Using GPAW 26.7.0 with r2SCAN, I calculated the minimum optical phonon frequency, mean nearest-neighbour distance and maximum zone-centre phonon frequency without LO shift of 10 crystals of space group Pmm2, and these are the values.

```
crystal	min. optical phonon at Γ (cm⁻¹)	mean nearest-neighbour distance (Å)	max. phonon at Γ, no LO shift (cm⁻¹)
Si11Ge	98	2.36	513.5
InCuSeS	56	2.39	281.6
Si3Ge5	87	2.41	468.1
Si4Ge3Sn	77	2.43	406.9
SiGe7	80	2.43	397.4
ZnSnAsP	72	2.44	319.0
Zn3HgTe2Se2	22	2.55	210.2
TaCd2SbAs4	30	2.56	270.7
TaNb3Bi2As2	47	2.71	247.0
SrPbPBr	-31	2.82	284.9
```

Of all entries, SrPbPBr shows the largest mean nearest-neighbour distance, at 2.82 Å, while the smallest mean nearest-neighbour distance belongs to Si11Ge, at 2.36 Å. In general, where the mean nearest-neighbour distance is larger, the minimum optical phonon frequency tends to be lower. One exception is SiGe7: its mean nearest-neighbour distance is larger than that of InCuSeS (2.43 Å against 2.39 Å), yet its minimum optical phonon frequency is higher (80 cm⁻¹ against 56 cm⁻¹).

A reminder on reading the table: I write imaginary phonon frequencies with a minus sign, and a structure with any of them is not stable in this form.